This table holds calculated work function and mean nearest-neighbour distance for 9 films that contain indium. The calculations used PBE and were run in the unnamed code.

\begin{tabular}{lrrrr}
\hline
crystal & crystal structure & film & work function (eV) & mean nearest-neighbour distance (Å) \\
\hline
In2SbP(11-20) & R-3m & 6.0 Å & 4.118 & 2.7504 \\
In2Ni3Bi2(001) & C2/m & 15.7 Å & 3.891 & 2.6269 \\
Al3In2(0001) & – & 12 Å, In at the surface & 3.664 & 2.8403 \\
In3Ag5(11-20) & P-3m1 & 6.2 Å & 4.042 & 2.9016 \\
AlIn6(110) & C2/m & 9.6 Å & 3.922 & 2.9787 \\
InAg3(111) & Cu3Au type & 9.8 Å & 4.362 & 2.9676 \\
Al2InNi3(11-20) & – & 8 Å, In at the surface & 4.188 & 2.4661 \\
ScInN2(110) & P4/mmm & 4.6 Å & 3.868 & 2.1999 \\
InAu2Sb(100) & P2\_1/m & 11.2 Å & 4.501 & 2.8200 \\
\hline
\end{tabular}

AlIn6(110) has the largest mean nearest-neighbour distance in the table, at 2.9787 Å. ScInN2(110) has the smallest, at 2.1999 Å. The work function does not follow the mean nearest-neighbour distance in any clear way in these data. With 2.8403 Å and 2.8200 Å, the mean nearest-neighbour distances of Al3In2(0001) and InAu2Sb(100) nearly match. Their work functions, 3.664 eV and 4.501 eV, do not.